Table entries give the formation energy and volume per atom for 13 crystals that contain iron. These values come from PBE+U calculations carried out in VASP 6.6.1.

| crystal | structure | formation energy (eV/atom) | volume per atom (Å³) |
|---|---|---|---|
| MgTl2FeF6 | Cmmm | −2.74 | 14.80 |
| V5FeO9F3 | Amm2 | −2.51 | 11.10 |
| RbFeSiO4 | Pna2_1 | −2.51 | 17.00 |
| MgV4FeO8 | I-4m2 | −2.50 | 11.35 |
| Sr2MnFeO5 | Fmmm | −2.48 | 14.03 |
| Mg2VFe3O8 | C2/m | −2.27 | 11.13 |
| BaCrFeO4 | Cm | −2.24 | 16.07 |
| RbFe11O17 | R3m | −1.72 | 13.11 |
| KFeTe2O6 | P6_3mc | −1.69 | 16.66 |
| K3Fe2O4 | Fdd2 | −1.64 | 16.79 |
| Fe2Co3AgO8 | R3m | −1.28 | 10.54 |
| GdAlFe | Amm2 | −0.25 | 18.63 |
| GdTmFe8B2 | P6/mmm | −0.23 | 12.98 |

The formation energy ranges from −2.74 eV/atom for MgTl2FeF6 to −0.23 eV/atom for GdTmFe8B2. In this table, the formation energy and the volume per atom show no clear relation. Mg2VFe3O8 and BaCrFeO4 have nearly the same formation energy, at −2.27 eV/atom and −2.24 eV/atom. Their volumes per atom, however, differ clearly: 11.13 Å³ and 16.07 Å³.